The table lists the Poisson's ratio and Debye temperature of 12 crystals that contain zirconium. All values were calculated with PBEsol in the unnamed plane-wave code.

```
crystal,structure,Poisson's ratio,elastic Debye temperature (K)
Zr4Si7Ge,Cm,0.2019,557.7
Zr3TaC4,Pm-3m,0.2073,675.6
ZrNbC2,Pmmn,0.2131,749.6
ZrTa3Al2C2,P3m1,0.2283,471.6
ZrTiO2,P321,0.2597,665.0
ZrHf2NbN4,P4/mmm,0.2609,569.9
ZrTiNi2Ge2,P-4m2,0.2618,464.8
Ba2ZrTaO6,Fm-3m,0.2769,480.6
Zr4Ti4CuAg3,I4mm,0.3402,309.8
Ce2ZrS6,P-3m1,0.3745,272.9
ZrTiRe4,P6_3mc,0.3794,290.3
Zr2TiNiSi4,Pm,0.3803,354.1
```

A trend links the two properties. When the Poisson's ratio is higher, the Debye temperature is usually lower. An exception is ZrNbC2. Its Poisson's ratio of 0.2131 is higher than the 0.2019 of Zr4Si7Ge. Its Debye temperature of 749.6 K is higher than the 557.7 K of Zr4Si7Ge. Another exception involves ZrHf2NbN4 and ZrTa3Al2C2. ZrHf2NbN4 has the higher Poisson's ratio, with 0.2609 compared with 0.2283 for ZrTa3Al2C2. Even so, its Debye temperature of 569.9 K is higher than the 471.6 K of ZrTa3Al2C2. ZrTiO2 and ZrTiNi2Ge2 nearly match in Poisson's ratio: 0.2597 against 0.2618. In Debye temperature they do not: 665.0 K against 464.8 K. The 3 crystals that contain carbon have a mean Poisson's ratio of 0.2162. The others have a mean of 0.3040.